## Computed minimum direct gaps of crystals with the cubic perovskite structure that contain fluorine

We calculated minimum direct gaps for 8 crystals with the cubic perovskite structure that contain fluorine. The method was G0W0@PBE. The program was ABINIT. The results are listed below. The crystal structures were relaxed with PBE before these calculations. The mean atomic mass is not a result of the calculations. It follows from the formula.

```
crystal  mean atomic mass (u)  minimum direct gap (eV)
KCaF3                    27.2                    9.924
CsHgF3                   78.1                    4.306
CsCdF3                   60.5                    7.069
KCdF3                    41.7                    7.665
RbZnF3                   41.6                    7.910
KMgF3                    24.1                   11.334
KZnF3                    32.3                    8.403
CsPbF3                   79.4                    4.662
```

The minimum direct gap ranges from 4.306 eV for CsHgF3 to 11.334 eV for KMgF3. Crystals with a higher mean atomic mass mostly have a smaller minimum direct gap. CsPbF3 and CsHgF3 run against this tendency. The mean atomic mass of CsPbF3 is higher, at 79.4 u against 78.1 u. Yet its minimum direct gap is larger, at 4.662 eV against 4.306 eV. The mean minimum direct gap is 5.346 eV for the 3 crystals that contain caesium. For the remaining crystals it is 9.047 eV.